The table lists maximum atomic spin moment and maximum gap near the Fermi level for 10 point defects in crystals that contain oxygen. All values were calculated at the AM05 level with VASP. Before the property calculations, each structure was relaxed with PBEsol.

```
crystal     crystal structure                                      defect  max. spin moment of an atom (μB)  max. gap near the Fermi level (eV)
Y2Si2O7                  C2/m                                      25% Al                             0.269                                 4.9
Hf2SiGeO8               I-4m2  Hf vacancy (site 2 of 2), cell of 47 atoms                             0.319                                 4.6
Si2GeO6                    C2                                    12.5% Al                             0.167                                 4.6
Zr3GeO8                 I-42m  Zr vacancy (4-fold site), cell of 23 atoms                             0.549                                 3.8
ZrHfGeSnO8                I-4                  Al-doped, cell of 48 atoms                             0.095                                 3.5
Ge2N2O                 Cmc2_1                   P-doped, cell of 30 atoms                             0.351                                 1.3
TiO2                 P4_2/mnm                   V-doped, cell of 24 atoms                             0.830                                 1.2
ZrTi2Pb3O9                 Pm                  Fe-doped, cell of 30 atoms                             3.028                                 0.9
SnO2                 P4_2/mnm                   N-doped, cell of 24 atoms                             0.581                                 0.7
GeSn3O8                  Immm                   N-doped, cell of 24 atoms                             0.556                                 0.5
```

Of all entries, Fe-doped ZrTi2Pb3O9 has the largest maximum atomic spin moment, at 3.028 μB, and Al-doped ZrHfGeSnO8 the smallest, at 0.095 μB. A larger maximum gap near the Fermi level mostly goes with a smaller maximum atomic spin moment.

The Hf vacancy in Hf2SiGeO8 departs from the tendency relative to Al-doped ZrHfGeSnO8: maximum gap near the Fermi level 4.6 eV against 3.5 eV, maximum atomic spin moment 0.319 μB against 0.095 μB. Its maximum atomic spin moment is thus larger although its maximum gap near the Fermi level is larger. Another case: V-doped TiO2 has a larger maximum gap near the Fermi level than N-doped GeSn3O8 (1.2 eV vs. 0.5 eV), while the maximum atomic spin moment of V-doped TiO2 (0.830 μB) is larger than that of N-doped GeSn3O8 (0.556 μB). Crystals that contain germanium (6 entries) have a mean maximum atomic spin moment of 0.340 μB, the others one of 1.177 μB.